Crystals that contain nitrogen and their calculated volume per atom and density of states near the Fermi level

Calculated values of the volume per atom and density of states near the Fermi level are reported for 10 crystals that contain nitrogen. All calculations were performed with CP2K 2026.2 at the PBE level.

```
crystal     structure  volume per atom (Å³)  DOS within 0.2 eV of the Fermi level (states/eV per atom)
Ba2Rh2N3F3       Fmm2                  19.8                                                       0.43
Hf2TaC2N         P3m1                  11.8                                                       0.27
TaNb2CN2         P3m1                  11.1                                                       0.40
ZrTi2NbN4        Cmmm                  10.7                                                       0.44
Ni3N           P6_322                  10.0                                                       0.61
TiMoN2         P4/mmm                   9.9                                                       0.60
NbAlN2          P-3m1                   9.8                                                       0.26
Ti3Mo2N5         Immm                   9.8                                                       0.43
TiN         rock salt                   9.6                                                       0.43
AlW2N3           Immm                   9.6                                                       0.26
```

A clear connection between density of states near the Fermi level and volume per atom cannot be established from these data.